Each of the 16 films that contain oxygen in the table has its band gap and electron affinity from a calculation with HSE06@PBE, run in GPAW 26.7.0. The geometries are those obtained by relaxing each crystal with PBE.

\begin{tabular}{lrrrr}
\hline
crystal & crystal structure & film & band gap (eV) & electron affinity (eV) \\
\hline
GeSnO4(001) & I4\_1/a & 8.2 Å & 2.6 & 6.641 \\
GeO2(001) & rutile & 8.7 Å & 2.0 & 6.427 \\
ZrGeO4(100) & Cmmm & 6.6 Å & 3.2 & 5.947 \\
InHO2(110) & Pmn2\_1 & 13.6 Å & 2.8 & 4.980 \\
MgGeO3(100) & C2/m & 11.6 Å & 3.4 & 4.811 \\
ZnO(110) & – & 10 Å, Zn at the surface & 2.7 & 4.805 \\
NaNO2(010) & Imm2 & 8.2 Å & 3.7 & 3.746 \\
HfCdO3(001) & C2/m & 21.2 Å & 4.0 & 3.336 \\
KSClO3(001) & – & 7 Å, S at the surface & 3.6 & 3.284 \\
CsLiTeO4(100) & I-4 & 6.0 Å & 4.9 & 2.742 \\
PbSeO3(001) & P2\_1/m & 19.2 Å & 4.2 & 2.414 \\
MgO(001) & rock salt & 4.3 Å & 4.8 & 1.733 \\
HfO2(010) & P2\_1/c & 7.8 Å & 3.4 & 1.601 \\
KCaCO3F(11-20) & P-6m2 & 10.3 Å & 5.7 & 1.435 \\
Al2O3(0001) & R-3c & 10.9 Å & 6.4 & 1.430 \\
LaOF(110) & half-Heusler & 8.2 Å & 5.3 & 0.798 \\
\hline
\end{tabular}

As a rule, though not without exceptions, a larger band gap goes with a smaller electron affinity in this table. The tendency does not hold for HfCdO3(001) and HfO2(010). The band gap of HfCdO3(001) is larger (4.0 eV against 3.4 eV), but its electron affinity is larger (3.336 eV against 1.601 eV). ZrGeO4(100) and ZnO(110) also break the trend. The band gap of ZrGeO4(100) is larger (3.2 eV vs. 2.7 eV), but its electron affinity is larger (5.947 eV vs. 4.805 eV). Averaged over the 4 crystals that contain germanium, the band gap is 2.8 eV. For the remaining crystals it is 4.3 eV. The band gap ranges from 2.0 eV for GeO2(001) to 6.4 eV for Al2O3(0001).